Crystals of space group Pm that contain nitrogen: formation energy, band gap and volume per atom

The 10 crystals of space group Pm that contain nitrogen in the table are listed with their formation energy, band gap and volume per atom. These were obtained from calculations with PBEsol in VASP 6.6.1. The mean atomic mass is not a calculated result. It follows from the formula.

```
crystal      formation energy (eV/atom)  band gap (eV)  mean atomic mass (u)  volume per atom (Å³)
Ga2In6As7N                        -0.10          0.000                    85                24.851
Tl2S3N2O3                         -0.15          0.462                    58                19.588
La2Y2N3F3                         -2.58          1.192                    55                15.776
Al2Ga4P3N3                        -0.47          0.000                    39                15.192
ZrHf3Si2N2                        -1.23          0.000                    89                14.734
Si2SnN4                           -0.67          2.130                    33                12.186
Sc4AlIn3N8                        -1.09          1.088                    41                11.376
TiSi5N8                           -1.24          2.123                    21                10.995
Mg3Al2Si3N8                       -1.22          2.630                    20                10.596
Sc6Al3InN10                       -1.57          0.664                    30                10.491
```

Crystals with a higher mean atomic mass mostly have a larger volume per atom as well. An exception: ZrHf3Si2N2, with a higher mean atomic mass than Tl2S3N2O3 (89 u against 58 u), has a volume per atom of 14.734 Å³, which is smaller than the 19.588 Å³ of Tl2S3N2O3. In the table, Ga2In6As7N has the largest volume per atom, at 24.851 Å³, and Sc6Al3InN10 has the smallest volume per atom, at 10.491 Å³. Calculations of this kind do not show whether all of these crystals can be made. Some of them exist only on paper.